# Formation energy, shear modulus, elastic constant C33 and volume per atom of crystals of space group I4/mmm

We take 9 crystals of space group I4/mmm and compare their formation energy, shear modulus, elastic constant C33 and volume per atom, calculated with SevenNet-l3i5 using SevenNet.

| crystal | formation energy (eV/atom) | shear modulus (GPa) | C33 (GPa) | volume per atom (Å³) |
|---|---|---|---|---|
| Sc4GaN5 | -1.5608 | 126.1 | 345 | 11.3 |
| PtRhIr2 | 0.0075 | 97.5 | 397 | 14.8 |
| Al4CoNiRu2 | -0.6705 | 62.0 | 254 | 12.9 |
| Sc2Pb3O5F2 | -2.4045 | 28.9 | 87 | 15.6 |
| TiH2 | -0.4897 | 28.4 | 153 | 7.2 |
| CoNi4Si10 | -0.3943 | 23.6 | 179 | 13.2 |
| K2CaF4 | -3.2733 | 20.5 | 71 | 19.3 |
| Na4MnTe2Cl2 | -1.0531 | 9.9 | 16 | 26.7 |
| Cs2AuF4 | -2.0115 | 8.3 | 50 | 22.4 |

As the shear modulus goes up, the elastic constant C33 mostly goes up with it. Sc2Pb3O5F2 breaks this: its shear modulus is higher than that of CoNi4Si10, 28.9 GPa against 23.6 GPa, yet its elastic constant C33 is lower, 87 GPa against 179 GPa. The highest elastic constant C33 belongs to PtRhIr2, at 397 GPa, and the lowest elastic constant C33 to Na4MnTe2Cl2, at 16 GPa. One limit of these calculations is that they do not show whether the crystals can be made. Some of them are purely on paper.